**Crystals of two elements: calculated density, formation energy and volume per atom**

The table lists the density, formation energy and volume per atom of 10 crystals of two elements, calculated with PBE in GPAW.

```
crystal    structure  density (g/cm³)  formation energy (eV/atom)  volume per atom (Å³)
TiAl12          Im-3            2.759                     -0.0781                17.204
Mg2Cd           Cmcm            4.114                     -0.0805                21.667
Si3Sb4        P6_3/m            4.131                      0.3737                32.808
AlNi            Pmmn            5.634                     -0.4439                12.625
NiSb     zinc blende            6.474                      0.1822                23.142
Zr2Ag           Cmcm            7.687                      0.0044                20.904
LuF3           P-3c1            8.416                     -3.9177                11.441
Nb3Ge          Pm-3n            8.519                     -0.3002                17.121
Ta3Al5          Pmmm            8.569                     -0.2228                16.416
Zn5Pt3          Pmm2           12.832                     -0.3741                14.754
```

Si3Sb4 has the highest formation energy in the set, 0.3737 eV/atom, while LuF3 has the lowest formation energy, -3.9177 eV/atom. The volume per atom and the formation energy tend to rise together across the table. An exception appears when Mg2Cd is compared with TiAl12. With a volume per atom of 21.667 Å³ against 17.204 Å³, Mg2Cd has the larger volume per atom, while its formation energy (-0.0805 eV/atom) is lower than that of TiAl12 (-0.0781 eV/atom).